**Mean nearest-neighbour distance and band gap of films that contain magnesium**

For this exercise we computed the mean nearest-neighbour distance and band gap of 18 films that contain magnesium with LDA, using GPAW 26.7.0, and collected the results in the following table.

| crystal | crystal structure | film | mean nearest-neighbour distance (Å) | band gap (eV) |
|---|---|---|---|---|
| MgGeO3(11-20) | R-3 | 7.4 Å | 1.87 | 2.71 |
| Mg9CdAg2(111) | – | 8 Å, Ag at the surface | 2.98 | 0.00 |
| LiMg2Ga(110) | Heusler | 9.2 Å | 2.81 | 0.00 |
| MgZnSe2(11-20) | R3m | 8.1 Å | 2.40 | 2.23 |
| MgSnSeS(11-20) | R3m | 3.9 Å | 2.48 | 2.20 |
| Mg9CdHg2(111) | – | 8 Å, Hg at the surface | 3.02 | 0.00 |
| Li2Mg(0001) | – | 15 Å, Mg at the surface | 3.01 | 0.00 |
| YMgGa(10-10) | P-62m | 18.5 Å | 2.82 | 0.00 |
| MgCdO2(001) | – | 8 Å, Cd at the surface | 2.09 | 0.19 |
| Mg3Cd(111) | – | 8 Å, Cd at the surface | 3.05 | 0.00 |
| MgZnO2(001) | – | 8 Å, Zn at the surface | 2.08 | 1.48 |
| LiMg2Sn(010) | Cm | 5.0 Å | 2.91 | 0.00 |
| MgSiO3(001) | Pnma | 9.5 Å | 1.80 | 3.60 |
| MgZn2S3(010) | Cm | 17.2 Å | 2.29 | 2.49 |
| Mg9CdBi2(111) | – | 8 Å, Bi at the surface | 3.05 | 0.00 |
| MgS(10-10) | wurtzite | 10.5 Å | 2.37 | 3.16 |
| MgCuO2(001) | – | 8 Å, Cu at the surface | 2.08 | 0.00 |
| MgZnF4(100) | Cmmm | 6.5 Å | 1.92 | 4.59 |

Crystals with a larger band gap tend to have a smaller mean nearest-neighbour distance. Contrary to this tendency, MgSnSeS(11-20) has a larger band gap than MgCuO2(001) (2.20 eV against 0.00 eV), while its mean nearest-neighbour distance is larger (2.48 Å against 2.08 Å).